# Computed maximum shift of a host atom and defect formation energy for carbon interstitials

Using PET-OMAD-S in UPET, we calculated the maximum shift of a host atom and defect formation energy of 13 carbon interstitials, and the results are listed below.

| crystal | crystal structure | defect | max. shift of a host atom (Å) | defect formation energy (eV) |
|---|---|---|---|---|
| Ge7C | P-43m | C interstitial, cell of 33 atoms | 0.66 | 2.05 |
| Si7C | P-43m | C interstitial, cell of 33 atoms | 1.11 | 0.60 |
| TiN | rock salt | C interstitial, cell of 33 atoms | 1.29 | 5.77 |
| WB | Cmcm | C interstitial, cell of 29 atoms | 0.54 | 4.01 |
| MoB2 | P6/mmm | C interstitial, cell of 25 atoms | 0.48 | 4.79 |
| Nb3Ir | Pm-3n | C interstitial, cell of 33 atoms | 0.41 | 1.62 |
| Zr | P6/mmm | C interstitial, cell of 37 atoms | 0.16 | -1.38 |
| Zr2Hf2C3N | R-3m | C interstitial, cell of 33 atoms | 0.61 | 3.93 |
| NbC | I4/mmm | C interstitial, +1.6% biaxial strain in the (001) plane, cell of 33 atoms | 0.38 | 4.93 |
| Sb | R-3m | C interstitial, cell of 33 atoms | 0.88 | 3.64 |
| Ge | R-3 | C interstitial, cell of 33 atoms | 0.75 | 2.80 |
| Rb2SbBr6 | Fm-3m | C interstitial, cell of 37 atoms | 1.32 | 3.41 |
| Li | bcc | C interstitial, cell of 55 atoms | 0.80 | 1.69 |

There is no obvious link between maximum shift of a host atom and defect formation energy among these crystals. For maximum shift of a host atom, the extremes are the C interstitial in Rb2SbBr6 (1.32 Å), with the largest value, and the C interstitial in Zr (0.16 Å), with the smallest value. Every defect is neutral. The energies count atoms as exchanged with the pure elements.